### Calculated band gap, volume per atom, effective electron mass and effective hole mass for crystals of space group P4/nmm that contain oxygen

For 13 crystals of space group P4/nmm that contain oxygen, we calculated the band gap, volume per atom, effective electron mass and effective hole mass with r2SCAN, running VASP. Here is what came out.

```
crystal	band gap (eV)	volume per atom (Å³)	electron mass (mₑ)	hole mass (mₑ)
LaMgScO4	2.59	12.20	0.7	2.070
WMoO6	0.47	14.08	0.3	1.564
LaCuSeO	1.87	18.11	0.6	0.676
MgCdO2	1.29	11.49	0.3	0.747
Na2InH4IO4	3.71	14.30	0.4	1.321
LaCuSO	1.96	16.86	0.6	0.880
LaMnPO	0.97	18.18	3.3	0.662
Na2InH4BrO4	3.93	13.46	0.4	1.456
LaZnPO	0.92	18.11	0.3	0.439
ZrSO	1.19	13.78	0.4	0.498
KLaGeO4	2.10	13.65	0.4	1.787
Li2TiSiO5	3.85	10.06	2.3	1.521
LaCuTeO	1.51	20.44	0.4	0.480
```

The volume per atom ranges from 10.06 Å³ for Li2TiSiO5 up to 20.44 Å³ for LaCuTeO. As a rough rule here, the larger the effective hole mass, the smaller the volume per atom. A case that breaks the pattern is WMoO6 next to MgCdO2. Its effective hole mass is larger, 1.564 mₑ compared with 0.747 mₑ, and still its volume per atom is larger, 14.08 Å³ compared with 11.49 Å³. ZrSO and LaCuSO break the tendency too, since LaCuSO reaches the larger effective hole mass (0.880 mₑ against 0.498 mₑ) but ends up with the larger volume per atom (16.86 Å³ against 13.78 Å³). The series LaCuSO 16.86 Å³, LaCuSeO 18.11 Å³, LaCuTeO 20.44 Å³ changes one element down a group, and the volume per atom goes up every time. If we take only the 3 crystals that contain copper, their mean volume per atom is 18.47 Å³, while the rest of the table averages 13.93 Å³.